Listed below are 7 crystals of four elements together with their formation energy, mean nearest-neighbour distance and band gap, as calculated in the unnamed plane-wave code at the r2SCAN level.

```
crystal             formation energy (eV/atom)  mean nearest-neighbour distance (Å)  band gap (eV)
Th3AlGa2Rh3 (Amm2)                     -0.9607                                 2.78           0.00
Ga2In2Te5S (Cm)                        -0.4527                                 2.60           0.23
CoNiRuGe6 (Imm2)                       -0.0600                                 2.44           0.00
Co3Mo3Si2Ge2 (Pm)                      -0.0919                                 2.32           0.00
RbGaSbH (P3m1)                         -0.4273                                 2.17           1.04
TiTaNb2C4 (P3m1)                       -0.3145                                 2.11           0.00
WMoSi2C4 (P3m1)                         0.1270                                 1.92           0.00
```

The largest mean nearest-neighbour distance in the table belongs to Th3AlGa2Rh3, at 2.78 Å, and the smallest to WMoSi2C4, at 1.92 Å. There is a tendency, rather than a strict rule, for a larger mean nearest-neighbour distance to accompany a lower formation energy. Compare CoNiRuGe6 with RbGaSbH. The mean nearest-neighbour distance is 2.44 Å for CoNiRuGe6 and 2.17 Å for RbGaSbH, so CoNiRuGe6 has the larger mean nearest-neighbour distance, but its formation energy is higher: -0.0600 eV/atom against -0.4273 eV/atom.